For 12 crystals that contain lithium, the density, volume per atom and band gap were calculated with PBEsol using CP2K 2026.2. The results are tabulated below. Unlike the other columns, the mean atomic mass followed directly from the formula. The band gaps were calculated with PBEsol, which usually gives smaller values than measurement.

| crystal | structure | mean atomic mass (u) | density (g/cm³) | volume per atom (Å³) | band gap (eV) |
|---|---|---|---|---|---|
| LiF | rock salt | 13 | 2.7 | 8.08 | 9.0 |
| Li2SiO3 | Cmc2_1 | 15 | 2.5 | 9.96 | 5.1 |
| LiAlC | P6_3/mmc | 15 | 2.1 | 11.85 | 1.9 |
| LiGaC | P6_3/mmc | 30 | 4.0 | 12.25 | 1.0 |
| LiZn | CsCl type | 36 | 4.3 | 13.96 | 0.0 |
| LiGa2Pt | Heusler | 85 | 10.0 | 14.23 | 0.0 |
| LiInC | P6_3/mmc | 45 | 4.9 | 14.97 | 0.3 |
| LiAg | CsCl type | 57 | 6.3 | 15.05 | 0.0 |
| Li2CdPt | F-43m | 80 | 8.5 | 15.62 | 0.0 |
| Li2Ga2S3O | Pc | 33 | 3.2 | 17.32 | 2.8 |
| Li2AgBi | Heusler | 83 | 7.5 | 18.42 | 0.0 |
| Li2TlBiCl6 | Fm-3m | 64 | 3.0 | 35.56 | 1.4 |

Li2TlBiCl6 came out with the largest volume per atom (35.56 Å³), while LiF had the smallest volume per atom (8.08 Å³). A larger volume per atom tended to go with a higher mean atomic mass in this table. Li2Ga2S3O and LiGa2Pt were one exception. Although Li2Ga2S3O had the larger volume per atom (17.32 Å³, against 14.23 Å³ for LiGa2Pt), its mean atomic mass of 33 u was lower than the 85 u of LiGa2Pt. Series: LiAlC 11.85 Å³, LiGaC 12.25 Å³, LiInC 14.97 Å³. Down the group, the volume per atom rose at each step.